I calculated the volume per atom and density of 9 crystals of space group P6mm with PBE in VASP 6.6.1, and the results are in the table below. I added the mean atomic mass for comparison. It comes from the formula, not from the calculations.

```
crystal,volume per atom (Å³),density (g/cm³),mean atomic mass (u)
KGeO,31.87,2.2,43
Mg3CdS2,22.23,3.1,42
RbP2O5,14.60,3.2,28
Rb2ZrH4,18.06,3.5,38
BaTl4S4,39.71,5.0,120
GeSn2O2,19.46,5.8,68
Cd3TeSe2,27.62,6.2,104
Ba2Hf2O,31.35,6.9,130
Ge2BiO2,17.00,7.5,77
```

The density ranges from 2.2 g/cm³ for KGeO to 7.5 g/cm³ for Ge2BiO2. Looking down the columns, the crystals with the higher density usually also have the higher mean atomic mass. Compare RbP2O5 and KGeO: the density is higher for RbP2O5 (3.2 g/cm³, against 2.2 g/cm³), but the mean atomic mass is lower (28 u, against 43 u). It might seem that KGeO, with the heavier atoms, should be denser than RbP2O5. It is less dense, though, because its atoms take up more room, at 31.87 Å³ per atom compared with 14.60 Å³.